This entry collects the band gaps of 10 crystals of four elements. The values are results of LDA calculations performed with Quantum ESPRESSO. These calculations start from structures that had been relaxed with PBEsol. The mean atomic mass given in the table is determined by the composition alone and does not derive from the calculations.

\begin{tabular}{lrrr}
\hline
crystal & structure & band gap (eV) & mean atomic mass (u) \\
\hline
Hf2SnPb3O9 & P3m1 & 2.97 & 82.75 \\
SrCaSb4O12 & P-31m & 2.81 & 44.82 \\
TaAlGe2O6 & P4/mmm & 1.28 & 44.92 \\
Li2La2Si2Ge & Cmc2\_1 & 0.00 & 60.07 \\
CaTi2PbO6 & P4/mmm & 1.48 & 43.90 \\
HfVWC2 & R3m & 0.00 & 87.46 \\
ZrNb2MoN4 & P-6m2 & 0.00 & 53.63 \\
MnFeCoSn & F-43m & 0.00 & 72.11 \\
Y2ScAlO6 & R3 & 4.38 & 34.57 \\
KCSN & Pbcm & 3.79 & 24.29 \\
\hline
\end{tabular}

The mean band gap is 2.58 eV for the 5 crystals that contain oxygen, as against 0.76 eV for the rest of the table. Taken as a whole, the table shows a smaller band gap for crystals whose mean atomic mass is higher. The tendency does not hold for Hf2SnPb3O9 and TaAlGe2O6. With a mean atomic mass of 82.75 u, Hf2SnPb3O9 lies above TaAlGe2O6 at 44.92 u, yet the band gap of Hf2SnPb3O9 is larger, with 2.97 eV against 1.28 eV. Band gaps calculated with LDA are usually smaller than the measured values. These calculations leave open whether every crystal listed can be synthesised. Several of them exist only on paper.